# Minimum optical phonon frequency and mean nearest-neighbour distance of crystals of space group P6_3mc

We calculated the minimum optical phonon frequency and mean nearest-neighbour distance of 14 crystals of space group P6_3mc at the PET-MAD-S 1.6+D3(BJ) level with UPET. The values are listed in the table below.

```
crystal  min. optical phonon at Γ (cm⁻¹)  mean nearest-neighbour distance (Å)
BiTeF                                 12                               2.6898
GaInSe2                               18                               2.5562
TiSiC2                               129                               1.9101
BiTeCl                                20                               2.9897
BiTeBr                                20                               3.0478
SiC                                  192                               1.8792
LaTeCl                                43                               3.0166
GaInS2                                23                               2.4316
Al2SeS                                23                               2.3778
ZrSiC2                                82                               1.9498
BiTeI                                 18                               3.1155
Ta3SeI7                               16                               2.7389
WSeS                                  25                               2.4496
HfSiC2                                63                               1.9390
```

The minimum optical phonon frequency ranges from 12 cm⁻¹ for BiTeF to 192 cm⁻¹ for SiC. As a rule, though not in every case, the mean nearest-neighbour distance is smaller for crystals whose minimum optical phonon frequency is higher. The trend does not hold for BiTeBr and BiTeF. The minimum optical phonon frequency is higher for BiTeBr (20 cm⁻¹) than for BiTeF (12 cm⁻¹), but the mean nearest-neighbour distance of BiTeBr, 3.0478 Å, is larger than the 2.6898 Å of BiTeF. The same departure from the trend is seen for LaTeCl and GaInSe2: the minimum optical phonon frequency is higher for LaTeCl (43 cm⁻¹) than for GaInSe2 (18 cm⁻¹), but the mean nearest-neighbour distance of LaTeCl (3.0166 Å) is larger than that of GaInSe2 (2.5562 Å). The mean minimum optical phonon frequency is 116 cm⁻¹ for the 4 crystals that contain silicon and 22 cm⁻¹ for those that do not.